**Calculated maximum gap near the Fermi level and defect formation energy of point defects in crystals that contain carbon**

This table holds maximum gap near the Fermi level and defect formation energy for 8 point defects in crystals that contain carbon. The calculations used PBEsol as implemented in ABINIT 10.8.3.

| crystal | crystal structure | defect | max. gap near the Fermi level (eV) | defect formation energy (eV) |
|---|---|---|---|---|
| ZrSiC2 | P3m1 | Si-on-Zr antisite (site 3 of 3), cell of 36 atoms | 0.283 | 0.03 |
| Ga2CS | R3m | Ga interstitial, cell of 29 atoms | 0.340 | 3.77 |
| Si2SnC3 | P3m1 | C-on-Si antisite (site 2 of 2), cell of 54 atoms | 0.619 | 4.64 |
| TiSiC2 | P3m1 | Ti-on-Si antisite (site 2 of 2), −1.5% biaxial strain in the (0001) plane, cell of 32 atoms | 1.012 | 0.68 |
| Si3PbC4 | Pmm2 | C vacancy (next to 2 Si), cell of 31 atoms | 1.060 | 0.73 |
| Si4SnC5 | I-4 | Sn-on-Si antisite, cell of 30 atoms | 1.489 | 2.74 |
| SiC | wurtzite | Li interstitial, cell of 37 atoms | 2.052 | 2.88 |
| Si2CO6 | C2 | H interstitial, cell of 37 atoms | 3.026 | 1.90 |

The maximum gap near the Fermi level and the defect formation energy show no clear relation in this table. The largest maximum gap near the Fermi level is found for the H interstitial in Si2CO6 (3.026 eV), the smallest maximum gap near the Fermi level for the Si-on-Zr antisite in ZrSiC2 (0.283 eV). Each defect is neutral. The energies assume atoms are exchanged with the pure elements.